Here we look at 9 crystals of space group Fm-3m. For each one, the degree of spin polarisation near the Fermi level and maximum atomic spin moment were computed with PBEsol, using FLEUR, and the results are collected in the table. The structures used here were relaxed beforehand with r2SCAN, another method.

| crystal | degree of spin polarisation (%) | max. spin moment of an atom (μB) |
|---|---|---|
| Sr2HfFeO6 | 100.00 | 1.64 |
| Sr2ZrFeO6 | 100.00 | 1.66 |
| Cs2NaVCl6 | 100.00 | 1.80 |
| TiSnH6 | 94.79 | 1.09 |
| Fe7Co | 63.70 | 2.62 |
| Sr2FeRuO6 | 49.09 | 3.50 |
| Fe7Ru | 31.37 | 2.78 |
| Sr2FeSnO6 | 31.21 | 2.99 |
| Sr2FeBiO6 | 9.85 | 3.54 |

There is a tendency here, though not a strict law. A larger maximum atomic spin moment generally goes with a lower degree of spin polarisation near the Fermi level. Sr2ZrFeO6 and TiSnH6 run against this tendency. Sr2ZrFeO6 has the larger maximum atomic spin moment of the two (1.66 μB and 1.09 μB), while its degree of spin polarisation near the Fermi level is higher (100.00 % and 94.79 %). For Sr2FeRuO6, the maximum atomic spin moment is 3.50 μB and the degree of spin polarisation near the Fermi level is 49.09 %. For Sr2FeBiO6, the maximum atomic spin moment is 3.54 μB, close to that of Sr2FeRuO6, but the degree of spin polarisation near the Fermi level is 9.85 %.

Calculations like these do not tell us whether all of these crystals can actually be made. Some of them exist only on paper.